Computed density of states near the Fermi level, mean nearest-neighbour distance and work function of films that contain palladium

Here you will find calculated values of the density of states near the Fermi level, mean nearest-neighbour distance and work function for 7 films that contain palladium. The calculations were done with r2SCAN+D3(BJ)-ATM in the unnamed plane-wave code.

| crystal | crystal structure | film | DOS within 0.2 eV of the Fermi level (states/eV per atom) | mean nearest-neighbour distance (Å) | work function (eV) |
|---|---|---|---|---|---|
| CuPd3Sn4(10-10) | P-3m1 | 10.7 Å | 0.359 | 2.668 | 4.359 |
| PdGe(001) | Pnma | 6.2 Å | 0.487 | 2.480 | 4.437 |
| ZrPd7As2(100) | I4/mmm | 6.1 Å | 0.584 | 2.544 | 4.469 |
| Pd3PtTe4(10-10) | – | 7 Å, Te at the surface | 0.463 | 2.716 | 4.803 |
| Pd3PtTe2Se2(10-10) | – | 7 Å, Se at the surface | 0.634 | 2.671 | 5.345 |
| PdPt2(110) | I4/mmm | 5.9 Å | 1.825 | 2.722 | 5.459 |
| PdPt(101) | P4/mmm | 13.5 Å | 1.815 | 2.742 | 5.489 |

PdPt(101) has the largest work function in this set, 5.489 eV, while CuPd3Sn4(10-10) has the smallest, 4.359 eV. There is a tendency, with some exceptions, for the work function to be larger in crystals where the density of states near the Fermi level is higher. Compare PdGe(001) with Pd3PtTe4(10-10). Although PdGe(001) has the higher density of states near the Fermi level (0.487 states/eV per atom, against 0.463 states/eV per atom for Pd3PtTe4(10-10)), its work function of 4.437 eV is smaller than the 4.803 eV of Pd3PtTe4(10-10).